Formation energy, volume per atom and density of crystals that contain yttrium

For 7 crystals that contain yttrium, we calculated the formation energy, volume per atom and density with optB86b-vdW, using VASP. The results are collected in the following table. No calculation is involved in the mean atomic mass. It is fixed by the formula.

| crystal | structure | mean atomic mass (u) | formation energy (eV/atom) | volume per atom (Å³) | density (g/cm³) |
|---|---|---|---|---|---|
| Y3Mg2Al | P-3m1 | 57.1 | −0.2351 | 25.29 | 3.745 |
| Y3Mg2In | P-3m1 | 71.7 | −0.2816 | 26.29 | 4.528 |
| Y3Mg2Sn | P-3m1 | 72.3 | −0.3747 | 26.08 | 4.606 |
| YSn3 | Cu3Au type | 111.3 | −0.5092 | 25.71 | 7.187 |
| YPt6B2 | P6/mmm | 142.3 | −0.6502 | 16.41 | 14.400 |
| Y2Sc3N5 | I4/mmm | 38.3 | −2.0269 | 12.71 | 5.001 |
| YVO4 | I4_1/a | 34.0 | −3.2506 | 11.82 | 4.771 |

- In most cases, the crystal with the higher formation energy also has the larger volume per atom.
- Y3Mg2Al and Y3Mg2Sn go against this tendency. With a formation energy of −0.2351 eV/atom, Y3Mg2Al is above Y3Mg2Sn (−0.3747 eV/atom), while the volume per atom of Y3Mg2Al, 25.29 Å³, is smaller than that of Y3Mg2Sn, 26.08 Å³.
- The 3 crystals that contain magnesium have a mean volume per atom of 25.89 Å³, while the others average 16.66 Å³.
- Looking at the volume per atom column, the values range from 11.82 Å³ for YVO4 up to 26.29 Å³ for Y3Mg2In.